**Formation energy, volume per atom and minimum direct gap of crystals of space group R-3 that contain oxygen**

We calculated the formation energy, volume per atom and minimum direct gap of 17 crystals of space group R-3 that contain oxygen with LDA, using VASP. The results are given in the table.

| crystal | formation energy (eV/atom) | volume per atom (Å³) | minimum direct gap (eV) |
|---|---|---|---|
| La2O3 | -3.677 | 17.995 | 3.66 |
| Ba6Na2BiSbO12 | -2.525 | 16.372 | 2.37 |
| Ba6Na2BiAsO12 | -2.483 | 15.901 | 2.12 |
| TaPb2BiO6 | -2.095 | 14.505 | 1.90 |
| Sr2TaBiO6 | -2.918 | 14.368 | 2.23 |
| TaSn2BiO6 | -2.065 | 14.021 | 2.14 |
| Y3AlO6 | -3.714 | 12.512 | 4.58 |
| ScInO3 | -2.920 | 11.851 | 3.60 |
| La2ScAlO6 | -3.847 | 11.616 | 4.42 |
| LiNbO3 | -2.915 | 10.602 | 3.93 |
| Sc3AlO6 | -3.780 | 10.543 | 4.22 |
| Li2NbSbO6 | -2.495 | 10.231 | 3.44 |
| AlAuC2O6 | -1.719 | 9.953 | 1.54 |
| CaMg3O8 | -2.169 | 9.806 | 3.35 |
| AlAgC2O6 | -1.898 | 9.678 | 3.08 |
| AlGa3O6 | -2.553 | 9.195 | 3.84 |
| AlCuC2O6 | -1.893 | 8.602 | 1.24 |

There is a tendency for the minimum direct gap to decrease as the formation energy increases. The tendency does not hold for Li2NbSbO6 and Sr2TaBiO6. Although the formation energy of Li2NbSbO6 is higher (-2.495 eV/atom against -2.918 eV/atom), its minimum direct gap is larger (3.44 eV against 2.23 eV). Of all entries, AlAuC2O6 has the highest formation energy (-1.719 eV/atom). La2ScAlO6 has the lowest (-3.847 eV/atom).